## Point defects in crystals that contain lanthanum and their gap between filled and empty levels and maximum atomic spin moment

We calculated the gap between filled and empty levels and maximum atomic spin moment of 6 point defects in crystals that contain lanthanum with PBEsol, using CP2K 2026.2, and the results are listed below.

```
crystal   crystal structure                       defect  gap between filled and empty levels (eV)  max. spin moment of an atom (μB)
LaOF                 P4/nmm  F vacancy, cell of 23 atoms                                      0.63                             0.250
LaB2ClO4                P-1   Ge-doped, cell of 32 atoms                                      0.71                             0.595
LaGaO3                 Imma   Ti-doped, cell of 30 atoms                                      0.20                             1.023
La5LuO9                  Cm                      11.1% N                                      0.00                             0.760
LaAlO3               I4/mcm   Pb-doped, cell of 40 atoms                                      0.28                             0.554
LaBN2                   P-1    C-doped, cell of 24 atoms                                      0.53                             0.635
```

Ti-doped LaGaO3 comes out on top in maximum atomic spin moment, at 1.023 μB, while the F vacancy in LaOF sits at the bottom with 0.250 μB. If you compare pairs of crystals, the one with the larger gap between filled and empty levels mostly has the smaller maximum atomic spin moment. Compare Ge-doped LaB2ClO4 with the F vacancy in LaOF: Ge-doped LaB2ClO4 has a larger gap between filled and empty levels (0.71 eV versus 0.63 eV), and still its maximum atomic spin moment of 0.595 μB is larger than the 0.250 μB of the F vacancy in LaOF.